Results for crystals of space group R3m: bulk modulus and minimum optical phonon frequency

For each of 16 crystals of space group R3m, we calculated the bulk modulus and minimum optical phonon frequency with PET-OMAD-S, using UPET, and the results are collected in the table below.

```
crystal      bulk modulus (GPa)  min. optical phonon at Γ (cm⁻¹)
Ge3Pb                     47.56                             23.6
HgCdSe2                   50.80                             25.5
In4Sb2AsP                 47.64                             27.6
CdCu4S5                   83.42                             33.5
In4As3P                   55.26                             35.5
Al5B2Sb2As5               74.85                             35.6
HfCdAu2Sn2                96.62                             37.4
Ga7As3N4                 101.90                             39.3
Ga3InSb3N                 62.19                             47.3
Zn3CdSe3S                 62.19                             56.3
W2Si3C5                  229.55                             62.9
Ga3B2P5                  101.62                             63.0
Zr2Hf2Ti3N7              248.98                             73.7
HfTi4CN4                 251.62                            107.1
TiNbN2                   216.23                            118.3
CaZrPN                   116.79                            140.7
```

CaZrPN stands out with the highest minimum optical phonon frequency in the table (140.7 cm⁻¹), while the lowest minimum optical phonon frequency belongs to Ge3Pb (23.6 cm⁻¹). A higher bulk modulus and a higher minimum optical phonon frequency tend to go together in these crystals, even if not every crystal fits the pattern. HfCdAu2Sn2 and Zn3CdSe3S are an example that does not fit. Although the bulk modulus of HfCdAu2Sn2 is higher (96.62 GPa, versus 62.19 GPa for Zn3CdSe3S), its minimum optical phonon frequency is lower (37.4 cm⁻¹, versus 56.3 cm⁻¹). Another exception is found with Zr2Hf2Ti3N7 and CaZrPN. Zr2Hf2Ti3N7 has the higher bulk modulus of the two (248.98 GPa against 116.79 GPa), yet its minimum optical phonon frequency is lower than that of CaZrPN (73.7 cm⁻¹ against 140.7 cm⁻¹). If we separate out the 3 crystals that contain titanium, their minimum optical phonon frequency averages 99.7 cm⁻¹, against 48.3 cm⁻¹ for the others.